## Calculated Debye temperature, maximum zone-centre phonon frequency without LO shift and elastic constant C13 for crystals that contain selenium

The Debye temperature, maximum zone-centre phonon frequency without LO shift and elastic constant C13 given below were computed for 8 crystals that contain selenium at the r2SCAN level, with the unnamed code used for all runs.

```
crystal,structure,elastic Debye temperature (K),"max. phonon at Γ, no LO shift (cm⁻¹)",C13 (GPa)
Ge2SeS,P4/mmm,378.24,131.52,8
ZnIn2Se4,I-4,209.96,214.65,27
Zn2TeSe,R3m,250.98,209.23,32
MgCd3Se2S2,P3m1,213.85,354.21,39
Mg2Zn2SeS3,P3m1,329.31,401.53,41
ZnBe3SeS3,R3m,513.52,620.14,41
Pb3SeS2,P-3m1,220.72,231.02,42
Al3CuP2Se2,P-4m2,398.13,454.27,63
```

On the whole, maximum zone-centre phonon frequency without LO shift increases along with elastic constant C13: where the elastic constant C13 is higher, the maximum zone-centre phonon frequency without LO shift is usually higher too. A counterexample is given by Pb3SeS2 and Mg2Zn2SeS3. Although Pb3SeS2 has the higher elastic constant C13 (42 GPa against 41 GPa), a lower maximum zone-centre phonon frequency without LO shift is obtained for it (231.02 cm⁻¹ against 401.53 cm⁻¹). The highest maximum zone-centre phonon frequency without LO shift in the table is found for ZnBe3SeS3 (620.14 cm⁻¹), and the lowest maximum zone-centre phonon frequency without LO shift for Ge2SeS (131.52 cm⁻¹).